Calculated minimum direct gaps for crystals of space group P-1 that contain nitrogen

Listed below are the minimum direct gaps of 10 crystals of space group P-1 that contain nitrogen. The values were calculated with the unnamed plane-wave code at the HSE06+D3(BJ) level. Structural relaxation was performed separately, using r2SCAN+D3(BJ), before the properties were computed. The mean atomic mass column is determined by the formula of each crystal, not by the calculations.

```
crystal        minimum direct gap (eV)  mean atomic mass (u)
H7C14BrN2                         0.32                 11.80
H3Se2C4NO                         1.35                 21.73
H2C9S2Br2N2                       2.07                 21.30
H7C14N2Cl                         0.33                  9.94
PdH12C12N2Cl4                     2.42                 13.95
H7C14IN2                          0.33                 13.76
H7C14N2F                          0.45                  9.26
PtH12C12N2Cl4                     2.03                 16.81
H2C9S2I2N2                        2.20                 26.83
H2C9S2N2Cl2                       1.99                 16.07
```

Among the crystals listed, PdH12C12N2Cl4 exhibits the largest minimum direct gap, at 2.42 eV, while H7C14BrN2 exhibits the smallest, at 0.32 eV. Crystals with a higher mean atomic mass tend to show a larger minimum direct gap as well. One counterexample is found in H3Se2C4NO, whose mean atomic mass is higher than that of PdH12C12N2Cl4 (21.73 u against 13.95 u) while its minimum direct gap is smaller (1.35 eV against 2.42 eV). The 3 crystals that contain sulfur show a mean minimum direct gap of 2.09 eV, compared with 1.03 eV for the remaining ones. Although the mean atomic masses of PdH12C12N2Cl4 and H7C14IN2 are almost equal, at 13.95 u and 13.76 u, their minimum direct gaps differ markedly, at 2.42 eV and 0.33 eV.